Calculated maximum atomic spin moments of crystals that contain oxygen

VASP calculations with r2SCAN supplied the maximum atomic spin moments of the 11 crystals that contain oxygen tabulated below. The geometries used here come from an earlier relaxation with PBE. The mean atomic mass is not a calculated result. It follows from the chemical formula. Such calculations leave open whether every crystal here can be made. Several are known only on paper.

| crystal | mean atomic mass (u) | max. spin moment of an atom (μB) |
|---|---|---|
| ZrMn2SnO6 (R3) | 42 | 4.5 |
| MnCdO2 (C2/m) | 50 | 4.5 |
| LaFeBi2O6 (R3) | 71 | 4.1 |
| Mn2InBiO6 (R3) | 53 | 4.1 |
| NbFeSn2O6 (Pmm2) | 48 | 4.0 |
| Mn3IrO (P-4m2) | 75 | 4.0 |
| BaHfFe2O6 (R3) | 52 | 4.0 |
| MnPO4 (Cmcm) | 25 | 3.8 |
| AlCo2O4 (spinel) | 30 | 2.9 |
| TiV2WO8 (Pm) | 38 | 1.6 |
| CdIrO3 (Cmcm) | 71 | 0.6 |

Among the 5 crystals that contain manganese, the maximum atomic spin moment averages 4.2 μB. The remaining crystals average 2.9 μB. The maximum atomic spin moment gives little guide to the mean atomic mass here.